For 6 crystals of space group C2/m, the table gives the degree of spin polarisation near the Fermi level and maximum atomic spin moment as calculated with PBE in Quantum ESPRESSO 7.5. The structures come from an earlier relaxation with PBEsol. Unlike the other columns, the mean atomic mass is not a calculated result but follows from the formula.

```
crystal     degree of spin polarisation (%)  mean atomic mass (u)  max. spin moment of an atom (μB)
AlCo2Ni                               62.76                    51                             1.382
VPt2Te2Se4                            61.97                   112                             1.471
ScFeBi2O6                             75.78                    61                             2.329
Fe6Ru                                 29.63                    62                             2.405
LiAlCo2O4                            100.00                    27                             2.459
FeRuBi2O6                             43.88                    67                             2.966
```

LiAlCo2O4 has the highest degree of spin polarisation near the Fermi level in the table, 100.00 %, and Fe6Ru has the lowest degree of spin polarisation near the Fermi level, 29.63 %. Where the mean atomic mass is higher, the degree of spin polarisation near the Fermi level tends to be lower. VPt2Te2Se4 and Fe6Ru break the tendency. The mean atomic mass is higher for VPt2Te2Se4 (112 u, against 62 u), while the degree of spin polarisation near the Fermi level is higher for VPt2Te2Se4 (61.97 %, against 29.63 %).